All values below come from PET-OMat-S calculations in UPET and give the change in volume per atom and distance to the site's neighbours of 15 cadmium-doped crystals.

```
crystal	crystal structure	defect	change in volume (%)	mean distance to neighbours (Å)
NaH	rock salt	Cd-doped, cell of 32 atoms	-0.51	2.25
Na3Sb	P6_3/mmc	Cd-doped, cell of 24 atoms	0.01	3.25
In4SeS5	C2	Cd-doped, cell of 40 atoms	0.09	2.74
AlGaIn2O6	Cm	Cd-doped, cell of 30 atoms	0.74	2.15
Ga6Sb5As	Cm	Cd-doped, cell of 36 atoms	0.75	2.79
Al2SbP	P-4m2	Cd-doped, cell of 32 atoms	1.05	2.69
Mg2ZnAg	Heusler	Cd-doped, cell of 32 atoms	1.09	2.94
AlGa2As3	P3m1	Cd-doped, cell of 36 atoms	1.17	2.62
ZnAl3	Cu3Au type	Cd-doped, cell of 32 atoms	1.57	2.92
AlGa3In2As6	Pm	Cd-doped, cell of 24 atoms	1.65	2.62
ZnO	zinc blende	Cd-doped, cell of 32 atoms	1.99	2.20
NiPd2RuGe2	P-4m2	Cd-doped, cell of 24 atoms	2.22	2.98
ZnAl4Cu	I422	Cd-doped, cell of 24 atoms	4.53	2.77
Al2SiO5	Pnma	Cd-doped, cell of 32 atoms	6.41	2.21
LiCoO2	R-3m	Cd-doped, cell of 28 atoms	6.62	2.22
```

The table shows no consistent connection between distance to the site's neighbours and change in volume per atom.